**Calculated band gap and volume per atom of crystals of three elements**

We calculate the band gap and volume per atom of 10 crystals of three elements with PBE+D4 in VASP, and the table below gives the results. The mean atomic mass does not come from the calculations: it follows from the formula.

```
crystal  structure  mean atomic mass (u)  band gap (eV)  volume per atom (Å³)
InAgAu2       Pmm2                   154           0.00                18.317
Ba2TeSe     P4/mmm                   120           1.70                39.317
InAuO         Cmme                   109           0.00                20.277
GaAlSb2      P-4m2                    85           0.46                28.852
Cd3SeS2         C2                    80           0.59                22.003
Al2AsP        P3m1                    40           1.29                21.459
Mg3ZnO4     P4/mmm                    25           2.57                 9.539
Mg3ZnO4      Pm-3m                    25           2.23                 9.541
ZnH2O2       P-3m1                    20           2.45                 8.128
LiHO        P4/nmm                     8           4.21                 8.814
```

The volume per atom is largest for Ba2TeSe, at 39.317 Å³, and smallest for ZnH2O2, at 8.128 Å³. We see mean atomic mass and volume per atom move together in most rows: a crystal with a higher mean atomic mass usually has a larger volume per atom.

InAgAu2 and GaAlSb2 go against this tendency. The mean atomic mass of InAgAu2 is higher (154 u against 85 u), yet its volume per atom is smaller (18.317 Å³ against 28.852 Å³). A second exception involves InAuO and Cd3SeS2: InAuO has the higher mean atomic mass (109 u against 80 u), yet its volume per atom is smaller than that of Cd3SeS2 (20.277 Å³ against 22.003 Å³). The 5 crystals that contain oxygen have a mean volume per atom of 11.260 Å³, the others one of 25.990 Å³.